### Computed mean nearest-neighbour distance, maximum zone-centre phonon frequency without LO shift and transverse speed of sound across crystals that contain platinum

Here we collect 8 crystals that contain platinum and their mean nearest-neighbour distance, maximum zone-centre phonon frequency without LO shift and transverse speed of sound. Every value was calculated with PET-OMat-S, using UPET 0.3.1.

| crystal | mean nearest-neighbour distance (Å) | max. phonon at Γ, no LO shift (cm⁻¹) | transverse speed of sound (km/s) |
|---|---|---|---|
| Pt2SiGe (P2_1/m) | 2.459 | 375.10 | 1.99 |
| YAlPt (P-62m) | 2.780 | 287.31 | 2.00 |
| NiPtW2 (Pmm2) | 2.706 | 200.27 | 2.36 |
| NbPtIrMo5 (Pmm2) | 2.568 | 300.47 | 2.45 |
| Ta2PtO6 (P4_2/mnm) | 2.026 | 837.53 | 2.58 |
| CoNi2Pt (R-3m) | 2.502 | 282.58 | 2.79 |
| AlNi6Pt (P4/mmm) | 2.520 | 322.12 | 2.85 |
| Ti3PtSi4 (Pm) | 2.472 | 438.56 | 2.95 |

YAlPt comes out with the largest mean nearest-neighbour distance, at 2.780 Å, while Ta2PtO6 has the smallest mean nearest-neighbour distance, at 2.026 Å. There is a rough trend that the maximum zone-centre phonon frequency without LO shift is lower where the mean nearest-neighbour distance is larger. NbPtIrMo5 and CoNi2Pt go the other way. Although the mean nearest-neighbour distance of NbPtIrMo5 (2.568 Å) is larger than that of CoNi2Pt (2.502 Å), the maximum zone-centre phonon frequency without LO shift of NbPtIrMo5 (300.47 cm⁻¹) is higher than that of CoNi2Pt (282.58 cm⁻¹).